The mean nearest-neighbour distance and elastic constant C12 of crystals that contain selenium compared

The mean nearest-neighbour distance and elastic constant C12 of 10 crystals that contain selenium were calculated with PET-MAD-S 1.6 in UPET, and the results are collected in the following table. Only the mean atomic mass does not stem from the calculations, since the formula already determines it.

```json
[
  {"crystal": "AlGaSeO6 (P-42_1m)", "mean nearest-neighbour distance (Å)": 1.83, "C12 (GPa)": 160, "mean atomic mass (u)": 30.19},
  {"crystal": "MgCu2Se2 (P-4m2)", "mean nearest-neighbour distance (Å)": 2.52, "C12 (GPa)": 47, "mean atomic mass (u)": 61.87},
  {"crystal": "LaPd3Se4 (Pm-3n)", "mean nearest-neighbour distance (Å)": 2.57, "C12 (GPa)": 74, "mean atomic mass (u)": 96.76},
  {"crystal": "Hg2SeS (P3m1)", "mean nearest-neighbour distance (Å)": 2.60, "C12 (GPa)": 43, "mean atomic mass (u)": 128.05},
  {"crystal": "Cd2HgSe3 (P3m1)", "mean nearest-neighbour distance (Å)": 2.66, "C12 (GPa)": 38, "mean atomic mass (u)": 110.39},
  {"crystal": "GaInTeSe (P3m1)", "mean nearest-neighbour distance (Å)": 2.68, "C12 (GPa)": 59, "mean atomic mass (u)": 97.78},
  {"crystal": "Ba2Ag2SeC (P-6m2)", "mean nearest-neighbour distance (Å)": 2.75, "C12 (GPa)": 64, "mean atomic mass (u)": 96.90},
  {"crystal": "Cs2TiAg2Se4 (P4_2/mcm)", "mean nearest-neighbour distance (Å)": 2.76, "C12 (GPa)": 14, "mean atomic mass (u)": 93.92},
  {"crystal": "LuSe (rock salt)", "mean nearest-neighbour distance (Å)": 2.81, "C12 (GPa)": 23, "mean atomic mass (u)": 126.97},
  {"crystal": "Rb5AgSe3 (P-62m)", "mean nearest-neighbour distance (Å)": 3.07, "C12 (GPa)": 21, "mean atomic mass (u)": 85.79}
]
```

If we order the crystals by mean nearest-neighbour distance, the elastic constant C12 mostly decreases along the list, so a larger mean nearest-neighbour distance tends to come with a lower elastic constant C12. One exception is Ba2Ag2SeC compared with Hg2SeS. Its mean nearest-neighbour distance of 2.75 Å exceeds the 2.60 Å of Hg2SeS, while its elastic constant C12 of 64 GPa is higher than the 43 GPa of Hg2SeS. The elastic constant C12 ranges from 14 GPa for Cs2TiAg2Se4 up to 160 GPa for AlGaSeO6.

It should be kept in mind that such calculations cannot tell us whether every one of these crystals can be made. Some are known only on paper.